We report the calculated minimum optical phonon frequency, Young's modulus and lattice parameter a of 9 crystals of space group Pmmm that contain nickel. All values come from SevenNet-0 runs in SevenNet.

| crystal | min. optical phonon at Γ (cm⁻¹) | Young's modulus (GPa) | a (Å) |
|---|---|---|---|
| MnCoNi5Au | 81.96 | 146.38 | 3.704 |
| MnCoNiPt | 57.27 | 138.07 | 3.697 |
| MnNi5PdPt | 70.83 | 157.72 | 3.678 |
| FeCoNiPt | 61.70 | 113.58 | 3.659 |
| MnFeNi5Pt | 79.85 | 158.26 | 3.606 |
| Fe2Co3Ni3 | 119.13 | 142.31 | 3.492 |
| Fe2Ni5Cu | 117.90 | 139.65 | 3.489 |
| Mn2ZnAl4Ni | 59.19 | 114.23 | 2.782 |
| Ni7Pd | 68.08 | 188.35 | 2.567 |

The data give no clear link between the lattice parameter a and the Young's modulus. Although MnCoNi5Au and FeCoNiPt share almost the same lattice parameter a (3.704 Å, 3.659 Å), their Young's moduli differ clearly, at 146.38 GPa and 113.58 GPa.